9 crystals of space group Pmm2 listed. Their density and volume per atom were calculated with PBEsol, run in VASP. Not computed: mean atomic mass. It is fixed by the formula.

```
crystal      density (g/cm³)  mean atomic mass (u)  volume per atom (Å³)
YGaSbP                  4.49                  77.8                 28.82
AlGaInAs3               4.92                  72.7                 24.52
Ga3InAs4                5.40                  78.0                 23.97
MgNiPBr                 3.75                  48.5                 21.48
Ag3As                   9.66                  99.6                 17.12
ZrVMo2Si4               6.19                  55.8                 14.97
Fe3Co4Pd4Pt            11.27                  85.3                 12.58
Ni12Sn3Sb               9.88                  73.9                 12.42
MnFe2Co3Ni6             9.05                  58.0                 10.63
```

As density goes up, volume per atom mostly goes down. A few rows do not fit. Not all pairs follow. For AlGaInAs3, density is 4.92 g/cm³ and volume per atom is 24.52 Å³. For MgNiPBr, density is 3.75 g/cm³ and volume per atom is 21.48 Å³. So the higher density comes with the larger volume per atom here. Why is AlGaInAs3 denser than MgNiPBr, with more volume per atom? Mean atomic mass is 72.7 u for AlGaInAs3 and 48.5 u for MgNiPBr. Density is mean atomic mass divided by volume per atom. The heavier atoms of AlGaInAs3 outweigh the extra volume. Volume per atom runs from 10.63 Å³ for MnFe2Co3Ni6 up to 28.82 Å³ for YGaSbP.